# Mean nearest-neighbour distance and formation energy for a set of crystals that contain arsenic

This table gathers calculated values of mean nearest-neighbour distance and formation energy for 12 crystals that contain arsenic. The calculations used PBE and were run in VASP 6.6.1. The mean atomic mass is not a calculated result but follows directly from the formula.

```
crystal,mean nearest-neighbour distance (Å),mean atomic mass (u),formation energy (eV/atom)
CeRh2As2 (P4/nmm),2.613,99,-0.92
EuPd2AsP (P4mm),2.598,94,-0.83
Cs2CuAsI6 (Fm-3m),3.127,117,-0.82
EuPdRuAs2 (P4/nmm),2.658,102,-0.74
Ca3Hg3AsP2 (P-62m),2.957,95,-0.57
Nb3As3IBr2 (Cm),2.596,88,-0.34
Ga6AsN5 (P31m),2.016,47,-0.30
In7Sb5As2 (R3m),2.787,112,-0.14
In4Sb3As (Cm),2.782,112,-0.13
Li2In2Sn2Sb3As (Fmm2),2.761,92,-0.13
In4BiAsP2 (R3m),2.649,101,-0.12
InBAsP (I2_12_12_1),2.217,58,0.13
```

Among these crystals, Cs2CuAsI6 has the largest mean nearest-neighbour distance (3.127 Å) and Ga6AsN5 the smallest (2.016 Å). Crystals with a higher mean atomic mass tend to have a larger mean nearest-neighbour distance as well. CeRh2As2 and Li2In2Sn2Sb3As go against this trend: CeRh2As2 has the higher mean atomic mass of the two (99 u against 92 u), yet its mean nearest-neighbour distance is smaller (2.613 Å against 2.761 Å). Likewise, EuPdRuAs2 combines a higher mean atomic mass than Ca3Hg3AsP2 (102 u compared with 95 u) with a mean nearest-neighbour distance that is smaller (2.658 Å compared with 2.957 Å).